## Results for crystals of space group R3: densities of states near the Fermi level

For 8 crystals of space group R3 I calculated the densities of states near the Fermi level with r2SCAN, using Quantum ESPRESSO, and the following table sets out the results. For the structures I relied on a prior relaxation with PBEsol, a separate method from the one behind these numbers. Unlike the other values, the mean atomic mass follows from the chemical formula and not from the calculations.

```
crystal,mean atomic mass (u),DOS within 0.2 eV of the Fermi level (states/eV per atom)
TiAl3O6,22.5,0.42
TiFe3O6,31.1,0.35
Fe3NiO6,32.2,0.37
VCr3Si4,39.9,0.83
Mn3FeSi4,41.6,0.37
FeNi3Si4,43.0,0.36
Co3NiSi4,43.5,0.37
Co3PtSi4,60.5,0.41
```

At one end of the range in density of states near the Fermi level stands VCr3Si4 with 0.83 states/eV per atom, at the other TiFe3O6 with 0.35 states/eV per atom. Knowing the mean atomic mass of a crystal in this table tells us little about its density of states near the Fermi level. Splitting the table into the 4 crystals that contain iron and the rest, I find mean values of density of states near the Fermi level of 0.36 states/eV per atom and 0.51 states/eV per atom.